## Calculated values of Debye temperature and mean nearest-neighbour distance: crystals of space group Pmmm

For each of the 15 crystals of space group Pmmm below, the Debye temperature and mean nearest-neighbour distance were calculated with PBEsol, using the unnamed plane-wave code.

| crystal | elastic Debye temperature (K) | mean nearest-neighbour distance (Å) |
|---|---|---|
| VNi4Mo | 492 | 2.486 |
| Zr3NbO8 | 613 | 2.168 |
| NaAgCl2 | 204 | 2.735 |
| RhIrWMo | 456 | 2.733 |
| Sr2MnAlO5F | 680 | 2.034 |
| ZrHf3N4 | 541 | 2.245 |
| Al4NiPtIrRu | 421 | 2.534 |
| ZnAgPt2 | 242 | 2.705 |
| Ca3GeSe4 | 321 | 2.881 |
| ZrTa3C4 | 618 | 2.226 |
| VWB4 | 759 | 1.926 |
| Al4CoNi2Cu | 511 | 2.473 |
| Ta3AgPtW3 | 273 | 2.760 |
| HfTa3C4 | 588 | 2.225 |
| Ni2CuSn | 358 | 2.603 |

On the whole, the Debye temperature tends to be lower where the mean nearest-neighbour distance is larger. Compare RhIrWMo and Ni2CuSn: the mean nearest-neighbour distance is larger for RhIrWMo (2.733 Å as opposed to 2.603 Å), yet the Debye temperature of RhIrWMo is higher, at 456 K against 358 K. Ca3GeSe4 and NaAgCl2 also run against the trend: Ca3GeSe4 has the larger mean nearest-neighbour distance (2.881 Å against 2.735 Å), yet its Debye temperature of 321 K is higher than that of NaAgCl2 (204 K). The mean nearest-neighbour distance ranges from 1.926 Å for VWB4 to 2.881 Å for Ca3GeSe4.

Whether each of these crystals can actually be made is not settled by such calculations. Some are known only on paper.